The table below gives maximum zone-centre phonon frequency without LO shift, Poisson's ratio, Young's modulus and longitudinal speed of sound for 11 crystals of space group P2_1/m. All values were obtained from PET-MAD-S 1.6 calculations carried out in UPET.

| crystal | max. phonon at Γ, no LO shift (cm⁻¹) | Poisson's ratio | Young's modulus (GPa) | longitudinal speed of sound (km/s) |
|---|---|---|---|---|
| CdSb2 | 149.28 | 0.289 | 47.9 | 3.0 |
| In6Se7 | 222.23 | 0.291 | 49.3 | 3.3 |
| CuAg2Sn | 167.28 | 0.386 | 59.5 | 3.5 |
| NbMoTe3 | 259.75 | 0.270 | 81.7 | 3.6 |
| TiSnO3 | 764.18 | 0.215 | 59.4 | 3.7 |
| Al2CuAu | 345.83 | 0.323 | 107.5 | 4.3 |
| PdPtSiGe | 349.85 | 0.312 | 157.8 | 4.5 |
| HfTiGe2 | 259.82 | 0.278 | 158.7 | 4.7 |
| PtIrSi2 | 429.71 | 0.268 | 243.8 | 4.9 |
| PdPtSi2 | 380.63 | 0.307 | 181.0 | 5.0 |
| TiPdSi2 | 431.96 | 0.382 | 87.6 | 5.3 |

The maximum zone-centre phonon frequency without LO shift and the longitudinal speed of sound broadly rise together: a higher maximum zone-centre phonon frequency without LO shift usually goes with a higher longitudinal speed of sound. An example that departs from the trend is TiSnO3. Its maximum zone-centre phonon frequency without LO shift of 764.18 cm⁻¹ lies above the 259.82 cm⁻¹ of HfTiGe2, yet its longitudinal speed of sound is lower: 3.7 km/s against 4.7 km/s. The maximum zone-centre phonon frequency without LO shift ranges from 149.28 cm⁻¹ for CdSb2 to 764.18 cm⁻¹ for TiSnO3.